**Crystals of space group R3m compared by effective electron mass and minimum direct gap**

Here we compare 9 crystals of space group R3m by their effective electron mass and minimum direct gap. The values are not measured but calculated, with PBE in GPAW.

| crystal | electron mass (mₑ) | minimum direct gap (eV) |
|---|---|---|
| ScTaPd2Sn2 | 0.770 | 1.1 |
| HfTiC2 | 0.520 | 0.4 |
| KNaNb2O6 | 0.940 | 2.6 |
| LiBS2 | 0.486 | 1.1 |
| Ti2Pt2SiGe | 0.561 | 1.2 |
| LiInS2 | 0.188 | 0.7 |
| ScTaPd2Ge2 | 0.970 | 1.2 |
| MgZnSe2 | 0.130 | 1.6 |
| Y2MgP2Br2 | 0.382 | 1.3 |

Of all the crystals listed, ScTaPd2Ge2 has the largest effective electron mass (0.970 mₑ) and MgZnSe2 the smallest (0.130 mₑ). Ordering the crystals by effective electron mass does not bring any evident order to their minimum direct gap.